Crystals of space group Pm-3m that contain oxygen: lattice parameter a and formation energy

Here we look at 18 crystals of space group Pm-3m that contain oxygen. Their lattice parameter a and formation energy were calculated in SevenNet 0.13.0 with SevenNet-l3i5, and the table below shows the results. The column with the mean atomic mass is derived from the formula and does not come from the calculations.

```
crystal   a (Å)  formation energy (eV/atom)  mean atomic mass (u)
MgSc3O   4.4850                       -1.35                  35.0
Zn3CdO4  4.4783                       -1.14                  46.6
TiO      4.0876                       -2.45                  31.9
Ca3SiO   4.7238                       -1.48                  32.9
La3GaO   5.0469                       -1.43                 100.5
Sr3PbO   5.2203                       -1.45                  97.2
Sr3SnO   5.1825                       -1.52                  79.5
Ba3PbO   5.5555                       -1.40                 127.0
Mg3CdO4  4.4477                       -2.15                  31.2
Ba3SiO   5.4289                       -1.17                  91.2
Zn3CuO4  4.3102                       -1.07                  40.5
SiPb3O   5.0652                        0.03                 133.1
MgCd3O4  4.6924                       -1.34                  53.2
MgZn3O4  4.3210                       -1.65                  35.6
Mg3ZnO4  4.2787                       -2.35                  25.3
ZnCd3O4  4.7010                       -1.02                  58.3
Mg4SO3   4.5076                       -2.10                  22.2
Ca3PbO   4.8809                       -1.56                  68.7
```

If you plot the mean atomic mass against the lattice parameter a, most points follow a rising trend, so a larger lattice parameter a usually means a higher mean atomic mass. You can see an exception in Mg4SO3 and Zn3CuO4: Mg4SO3 has the larger lattice parameter a of the two, 4.5076 Å compared with 4.3102 Å, and still its mean atomic mass (22.2 u) is lower than that of Zn3CuO4 (40.5 u). As for the lattice parameter a, the two ends of the range are marked by Ba3PbO with 5.5555 Å and by TiO with 4.0876 Å. Going down the group in Ca3PbO 4.8809 Å, Sr3PbO 5.2203 Å, Ba3PbO 5.5555 Å, the lattice parameter a increases from one member to the next.